### Calculated volume per atom, minimum optical phonon frequency and transverse speed of sound of crystals that contain silicon

For 10 crystals that contain silicon, the volume per atom, minimum optical phonon frequency and transverse speed of sound are given in the following table. The values were obtained from calculations with MACE-MPA-0 in MACE.

| crystal | volume per atom (Å³) | min. optical phonon at Γ (cm⁻¹) | transverse speed of sound (km/s) |
|---|---|---|---|
| HfV2NiSi4 (Pm) | 13.71 | 94 | 2.604 |
| SiGe4Sn (P2_1) | 24.60 | 67 | 2.660 |
| NiAg2PtSi4 (Pm) | 17.13 | 28 | 1.918 |
| TaCr3Si4 (R3) | 13.49 | 108 | 3.539 |
| MgSi2B2 (Pnnm) | 13.34 | 98 | 4.414 |
| ZrSiO4 (Cmmm) | 10.55 | 143 | 4.926 |
| Ni6SiGe2 (P-62m) | 11.62 | 100 | 2.778 |
| TaPdSi (P-62m) | 14.95 | 85 | 2.745 |
| Zr3HfSi3Ge (Pm) | 17.76 | 102 | 3.707 |
| YNbSi2O8 (I-4m2) | 11.54 | 127 | 4.110 |

The smallest volume per atom in this set, 10.55 Å³, belongs to ZrSiO4, and the largest volume per atom, 24.60 Å³, belongs to SiGe4Sn. A higher minimum optical phonon frequency mostly goes with a smaller volume per atom in this table, but not in every case. Not all crystals follow the trend, as Zr3HfSi3Ge and HfV2NiSi4 show. The minimum optical phonon frequency is higher for Zr3HfSi3Ge (102 cm⁻¹ versus 94 cm⁻¹), but the volume per atom of Zr3HfSi3Ge, 17.76 Å³, is larger than that of HfV2NiSi4, 13.71 Å³. Another exception is seen when TaCr3Si4 is compared with Ni6SiGe2. Although the minimum optical phonon frequency of TaCr3Si4 is higher (108 cm⁻¹ versus 100 cm⁻¹), the volume per atom of TaCr3Si4 is larger, with 13.49 Å³ against 11.62 Å³. If Ni6SiGe2 is compared with Zr3HfSi3Ge, almost equal values of minimum optical phonon frequency are found, 100 cm⁻¹ and 102 cm⁻¹. The volume per atom is clearly different, though: 11.62 Å³ and 17.76 Å³. When the mean volume per atom is taken separately, 17.99 Å³ is obtained for the 3 crystals that contain germanium and 13.53 Å³ for the others.